### Computed surface energy and mean nearest-neighbour distance of films with (010) faces that contain silicon

For 16 films with (010) faces that contain silicon the surface energy and mean nearest-neighbour distance were computed with MACE-MPA-0, using MACE 0.3.16, and the results are listed below.

| crystal | crystal structure | film | surface energy (J/m²) | mean nearest-neighbour distance (Å) |
|---|---|---|---|---|
| Ba2SrSi6(010) | C2/m | 6.0 Å | 0.57 | 2.689 |
| BaScSiGe(010) | Amm2 | 6.4 Å | 0.92 | 2.720 |
| Si4C(010) | C2/m | 5.2 Å | 1.03 | 1.968 |
| TiSiN2O(010) | Cc | 11.6 Å | 1.25 | 1.693 |
| PdPtSiGe(010) | Pmc2_1 | 18.3 Å | 1.44 | 2.451 |
| TiSiGe(010) | C2/c | 8.4 Å | 1.45 | 2.589 |
| ScCoSi(010) | Pnma | 3.9 Å | 1.77 | 2.313 |
| Mo2Si3Ge(010) | Amm2 | 4.6 Å | 1.77 | 2.563 |
| Ni2SiGe(010) | Pmc2_1 | 11.2 Å | 1.86 | 2.304 |
| TiSi(010) | Pnma | 7.2 Å | 1.94 | 2.443 |
| TiVSi4(010) | Amm2 | 7.0 Å | 1.94 | 2.446 |
| TiNbSi4(010) | Amm2 | 3.5 Å | 1.96 | 2.461 |
| NiIrSi2(010) | Pmn2_1 | 10.5 Å | 2.07 | 2.340 |
| W2MoSi6(010) | Fmmm | 15.7 Å | 2.22 | 2.577 |
| HfMoSi(010) | Pnma | 6.9 Å | 2.55 | 2.583 |
| VCoSi(010) | Pnma | 7.0 Å | 2.70 | 2.326 |

Looking at the surface energy, the range runs from 0.57 J/m² for Ba2SrSi6(010) up to 2.70 J/m² for VCoSi(010). In this table there is no clear relation between the mean nearest-neighbour distance and the surface energy.